### Crystals that contain oxygen, calculated density and volume per atom

For 13 crystals that contain oxygen, density and volume per atom were calculated with PBE using VASP. The results are tabulated below. Mean atomic masses follow from the chemical formulas and are not results of the calculations.

```json
[
  {"crystal": "GaInO2", "structure": "P4/mmm", "mean atomic mass (u)": 54.14, "density (g/cm³)": 6.9, "volume per atom (Å³)": 12.94},
  {"crystal": "Li4TaO", "structure": "P6/mmm", "mean atomic mass (u)": 37.45, "density (g/cm³)": 5.7, "volume per atom (Å³)": 10.88},
  {"crystal": "Zn2CdO3", "structure": "P6/mmm", "mean atomic mass (u)": 48.53, "density (g/cm³)": 6.6, "volume per atom (Å³)": 12.16},
  {"crystal": "Mg2SO", "structure": "R-3m", "mean atomic mass (u)": 24.17, "density (g/cm³)": 3.0, "volume per atom (Å³)": 13.54},
  {"crystal": "CdS2O2", "structure": "P-3m1", "mean atomic mass (u)": 41.71, "density (g/cm³)": 3.8, "volume per atom (Å³)": 18.10},
  {"crystal": "Zr2Ta3O2", "structure": "P4/mmm", "mean atomic mass (u)": 108.19, "density (g/cm³)": 10.6, "volume per atom (Å³)": 16.88},
  {"crystal": "Si2GeO6", "structure": "C2", "mean atomic mass (u)": 24.98, "density (g/cm³)": 3.0, "volume per atom (Å³)": 13.62},
  {"crystal": "Ca2Al2O3", "structure": "R-3m", "mean atomic mass (u)": 26.02, "density (g/cm³)": 2.9, "volume per atom (Å³)": 15.07},
  {"crystal": "LaNb2O2", "structure": "P4/mmm", "mean atomic mass (u)": 71.34, "density (g/cm³)": 7.5, "volume per atom (Å³)": 15.78},
  {"crystal": "Zn3O4", "structure": "P6/mmm", "mean atomic mass (u)": 37.16, "density (g/cm³)": 5.3, "volume per atom (Å³)": 11.66},
  {"crystal": "CrO2", "structure": "P4_2/mnm", "mean atomic mass (u)": 28.00, "density (g/cm³)": 4.8, "volume per atom (Å³)": 9.63},
  {"crystal": "SnBiO2", "structure": "Pmmm", "mean atomic mass (u)": 89.92, "density (g/cm³)": 7.9, "volume per atom (Å³)": 18.83},
  {"crystal": "Zn3O", "structure": "Pm-3n", "mean atomic mass (u)": 53.03, "density (g/cm³)": 6.4, "volume per atom (Å³)": 13.73}
]
```

Zr2Ta3O2 has the highest density in the table, 10.6 g/cm³. The lowest density, 2.9 g/cm³, belongs to Ca2Al2O3. In most cases, the mean atomic mass increases as the density does. Zn3O4 departs from this. Its density is higher than that of CdS2O2 (5.3 g/cm³ against 3.8 g/cm³), yet its mean atomic mass is lower (37.16 u against 41.71 u). Although its atoms are heavier, CdS2O2 is the less dense of the two because they take up more room, 18.10 Å³ per atom against 11.66 Å³ for Zn3O4.